We report calculated band gaps for 9 crystals of space group Pnma. Calculations used PBE in GPAW. The calculations used structures relaxed at the PBEsol level. Mean atomic mass is determined by the formula and was not computed.

```json
[
  {"crystal": "Al2SiO5", "mean atomic mass (u)": 20.26, "band gap (eV)": 5.21},
  {"crystal": "SrH2", "mean atomic mass (u)": 29.88, "band gap (eV)": 3.08},
  {"crystal": "CaH2", "mean atomic mass (u)": 14.03, "band gap (eV)": 2.99},
  {"crystal": "BaH2", "mean atomic mass (u)": 46.45, "band gap (eV)": 2.75},
  {"crystal": "MgH2", "mean atomic mass (u)": 8.77, "band gap (eV)": 1.95},
  {"crystal": "K2Te3", "mean atomic mass (u)": 92.20, "band gap (eV)": 0.70},
  {"crystal": "TiRuSi", "mean atomic mass (u)": 59.01, "band gap (eV)": 0.00},
  {"crystal": "Pt2Si", "mean atomic mass (u)": 139.41, "band gap (eV)": 0.00},
  {"crystal": "PdSi", "mean atomic mass (u)": 67.25, "band gap (eV)": 0.00}
]
```

The band gap neither rises nor falls consistently in the series MgH2 1.95 eV, CaH2 2.99 eV, SrH2 3.08 eV, BaH2 2.75 eV. Crystals with a higher mean atomic mass tend to have a smaller band gap.

SrH2 deviates from this trend: its mean atomic mass (29.88 u) exceeds that of MgH2 (8.77 u), yet its band gap (3.08 eV) is larger than that of MgH2 (1.95 eV). K2Te3 and TiRuSi also depart from the trend. K2Te3 has the higher mean atomic mass (92.20 u against 59.01 u), but its band gap is larger than that of TiRuSi (0.70 eV against 0.00 eV).